## A comparison of minimum direct gaps across crystals that contain silver

The table below lists the minimum direct gaps of 8 crystals that contain silver, as calculated with PBE0@PBE in GPAW. These calculations start from structures that had already been relaxed with PBEsol. The column of mean atomic mass is obtained from the formula of each crystal rather than from the calculations. These calculations leave open whether each crystal can be prepared. Some of the structures considered are known only on paper.

| crystal | mean atomic mass (u) | minimum direct gap (eV) |
|---|---|---|
| AgAuI2 (R3m) | 140 | 1.84 |
| AgAuO (Cmme) | 107 | 2.37 |
| MgAg2GeS4 (I-4) | 55 | 3.00 |
| MgAg6Cl8 (Fm-3m) | 64 | 3.41 |
| MgAgBO3 (P6_3/mmc) | 32 | 3.89 |
| Li5AgSO2 (P4/mmm) | 23 | 4.32 |
| AgBr (rock salt) | 94 | 4.58 |
| Li2AgF3 (P-3m1) | 30 | 5.03 |

The minimum direct gap is largest for Li2AgF3, at 5.03 eV, and smallest for AgAuI2, at 1.84 eV. The mean atomic mass and the minimum direct gap move in opposite directions in most cases, though not in every pair of crystals. One departure concerns AgBr and MgAg2GeS4. With a mean atomic mass of 94 u, AgBr exceeds MgAg2GeS4 (55 u), while its minimum direct gap, at 4.58 eV, is larger than that of MgAg2GeS4, at 3.00 eV.